Computed effective hole mass and volume per atom across crystals of space group R-3m

Calculated effective hole mass and volume per atom are given for 13 crystals of space group R-3m, using HSE06 as implemented in VASP 6.6.1.

| crystal | hole mass (mₑ) | volume per atom (Å³) |
|---|---|---|
| YCuS2 | 0.558 | 25.55 |
| YGaN2 | 0.734 | 11.85 |
| AlCuS2 | 0.636 | 18.59 |
| Al4C3 | 0.713 | 11.41 |
| GaCuS2 | 0.575 | 19.35 |
| ScCuS2 | 0.470 | 21.99 |
| AlAuS2 | 0.583 | 19.40 |
| LaCuO2 | 2.983 | 18.10 |
| ScAuO2 | 0.397 | 13.91 |
| ZnSiN2 | 0.631 | 8.50 |
| Cs2Pb2O3 | 0.334 | 27.78 |
| GaAuS2 | 0.527 | 20.20 |
| Cs2Ge2O3 | 0.320 | 24.11 |

Where the volume per atom is larger, the effective hole mass is usually smaller. Compared with ScAuO2, AlAuS2 has a larger volume per atom (19.40 Å³ versus 13.91 Å³) and yet a larger effective hole mass (0.583 mₑ versus 0.397 mₑ). An additional deviation involves LaCuO2 and ZnSiN2. Despite a larger volume per atom of 18.10 Å³ against 8.50 Å³ for ZnSiN2, LaCuO2 has an effective hole mass of 2.983 mₑ, which is larger than the value of 0.631 mₑ for ZnSiN2.